Maximum atomic spin moment and density of states near the Fermi level of crystals of space group C2/c from calculation

We calculate the maximum atomic spin moment and density of states near the Fermi level of 7 crystals of space group C2/c with PBEsol, using VASP 6.6.1, and collect the results in the table below.

```
crystal  max. spin moment of an atom (μB)  DOS within 0.2 eV of the Fermi level (states/eV per atom)
NiPt3                                 0.8                                                      1.627
Ni2Pd                                 0.7                                                      1.620
Co2Pd                                 1.8                                                      0.983
KCoSe2                                0.7                                                      0.871
NaNiTe2                               0.2                                                      0.741
RbFeS2                                0.7                                                      0.712
KMnSe2                                2.8                                                      0.551
```

KMnSe2 has the largest maximum atomic spin moment in the table, 2.8 μB, and NaNiTe2 has the smallest, 0.2 μB. In this table the maximum atomic spin moment does not follow the density of states near the Fermi level in any clear way.